## Table of volume per atom and density, crystals of space group Pm

The table lists 7 crystals of space group Pm with their volume per atom and density, calculated with PBEsol in the unnamed code. The mean atomic mass requires no calculation beyond the formula.

| crystal | mean atomic mass (u) | volume per atom (Å³) | density (g/cm³) |
|---|---|---|---|
| MgZn3O4 | 35.6 | 11.8 | 5.00 |
| HfTi7Si8 | 46.1 | 14.8 | 5.18 |
| Si4GeC3 | 27.6 | 12.5 | 3.68 |
| CoNiSiGe | 54.6 | 12.2 | 7.40 |
| CuAg3Pd2Sn2 | 104.7 | 16.5 | 10.52 |
| Ge5Sn3 | 89.9 | 27.1 | 5.50 |
| Ti2Pt2Si3Ge | 80.3 | 15.2 | 8.80 |

As a rule, the volume per atom rises with the mean atomic mass in this table. An exception is MgZn3O4: its mean atomic mass is higher than that of Si4GeC3 (35.6 u against 27.6 u), yet its volume per atom is smaller (11.8 Å³ against 12.5 Å³). The largest volume per atom in the table is found for Ge5Sn3 (27.1 Å³), the smallest for MgZn3O4 (11.8 Å³). Mean volume per atom: 13.7 Å³ for the 4 crystals that contain silicon, 18.5 Å³ for all others.